### Point defects in crystals that contain sulfur and their distance to the site's neighbours and substitution energy

For this table we took 12 point defects in crystals that contain sulfur and ran PBE+D3(BJ) calculations in VASP 6.6.1 to get their distance to the site's neighbours and substitution energy.

```
crystal      crystal structure                                                               defect  mean distance to neighbours (Å)  substitution energy (eV)
Sb2S3                     C2/m                                           Br-doped, cell of 30 atoms                           2.9957                       0.3
Sb2TeSeS                   R3m  P-doped, −1.5% biaxial strain in the (0001) plane, cell of 35 atoms                           2.8053                       1.2
VMoSe2S2                  P3m1                                           Sb-doped, cell of 24 atoms                           2.7872                       1.8
Hf4Te3Se3S2               P3m1                                           Ta-doped, cell of 36 atoms                           2.7183                       1.8
TaMoSe2S2                P-6m2                                           Te-doped, cell of 24 atoms                           2.7016                       0.7
Zr2HfSe4S2                P3m1                                            P-doped, cell of 36 atoms                           2.5626                       2.0
TiSn3Se4S4                P3m1                                           Al-doped, cell of 36 atoms                           2.5601                      -0.7
WMo3Se2S6                   Cm                                           Ta-doped, cell of 24 atoms                           2.4720                      -0.4
ZrMoTeS3                  P3m1                                           Hf-doped, cell of 24 atoms                           2.4436                       0.1
MoSnS4                   P-6m2                                            V-doped, cell of 24 atoms                           2.4076                      -0.1
WMoSe2S2                  P3m1                                           Fe-doped, cell of 24 atoms                           2.3875                       2.5
TaMoS4                   P-6m2                                            N-doped, cell of 24 atoms                           2.0185                       2.1
```

We looked for a link between distance to the site's neighbours and substitution energy and, for these crystals, did not find a clear one. P-doped Zr2HfSe4S2 had a distance to the site's neighbours of 2.5626 Å and Al-doped TiSn3Se4S4 one of 2.5601 Å, nearly equal, yet the substitution energy of P-doped Zr2HfSe4S2 was 2.0 eV and that of Al-doped TiSn3Se4S4 was -0.7 eV. For substitution energy, the range ran from -0.7 eV for Al-doped TiSn3Se4S4 up to 2.5 eV for Fe-doped WMoSe2S2.